The table lists the maximum atomic spin moment, Fermi velocity, degree of spin polarisation near the Fermi level and density of states near the Fermi level of 9 crystals that contain iron, calculated with LDA in CP2K. The geometries were taken from an earlier relaxation with PBE.

| crystal | structure | max. spin moment of an atom (μB) | mean Fermi velocity (×10⁵ m/s) | degree of spin polarisation (%) | DOS within 0.2 eV of the Fermi level (states/eV per atom) |
|---|---|---|---|---|---|
| FeO | rock salt | 3.7 | 3.089 | 99.3 | 0.7 |
| FeO | P4_2/mmc | 2.3 | 1.782 | 49.3 | 1.0 |
| FeCo2Ni | Cmmm | 2.7 | 2.985 | 68.8 | 0.9 |
| AlFe | CsCl type | 0.8 | 2.980 | 77.4 | 1.1 |
| Fe3Ge | Cu3Au type | 2.3 | 2.777 | 31.2 | 0.8 |
| FeNi | P4/mmm | 2.8 | 4.763 | 52.1 | 0.6 |
| ZnFeCo2 | P4/mmm | 2.8 | 2.677 | 53.4 | 0.9 |
| FeO | NiAs type | 3.7 | 1.606 | 98.0 | 0.5 |
| Fe2TeSe | P-6m2 | 2.5 | 2.654 | 53.3 | 1.1 |

A mean maximum atomic spin moment of 3.2 μB is obtained for the 3 crystals that contain oxygen, compared with 2.3 μB for the rest. On the whole, the density of states near the Fermi level is lower where the maximum atomic spin moment is larger, although the tendency is not strict. One departure from this is found for FeCo2Ni compared with Fe3Ge. The maximum atomic spin moment is larger for FeCo2Ni (2.7 μB against 2.3 μB), but the density of states near the Fermi level is higher (0.9 states/eV per atom against 0.8 states/eV per atom).